The following table gives the estimated Vickers hardness and transverse speed of sound of 10 crystals that contain phosphorus, as calculated in the unnamed plane-wave code with PBEsol.

```
crystal       structure  estimated Vickers hardness (GPa)  transverse speed of sound (km/s)
Al2GaIn2B3P8         Pm                              8.53                               3.9
Al6GaBP8          F-43m                              7.82                               4.4
GaIn2P3            Imm2                              5.68                               2.9
GaIn3P4              Pm                              5.33                               2.8
Ga3InP4              Cm                              6.81                               3.2
Ga2InAsP2            Cc                              6.29                               2.9
Al3SbAsP           Pmm2                              5.60                               3.2
AlB3As2P2          Fmm2                             14.31                               5.0
Al4As3P           P-43m                              6.20                               3.5
GaBP2                Cm                             13.01                               4.7
```

The highest transverse speed of sound in the table belongs to AlB3As2P2 (5.0 km/s), and the lowest belongs to GaIn3P4 (2.8 km/s). The estimated Vickers hardness and the transverse speed of sound mostly move in the same direction. A crystal with a higher estimated Vickers hardness usually also has a higher transverse speed of sound.

One exception: Ga2InAsP2 has a higher estimated Vickers hardness than Al3SbAsP (6.29 GPa against 5.60 GPa), while the transverse speed of sound of Ga2InAsP2 is lower (2.9 km/s against 3.2 km/s). The 4 crystals that contain boron have a mean transverse speed of sound of 4.5 km/s. For the others, the mean is 3.1 km/s.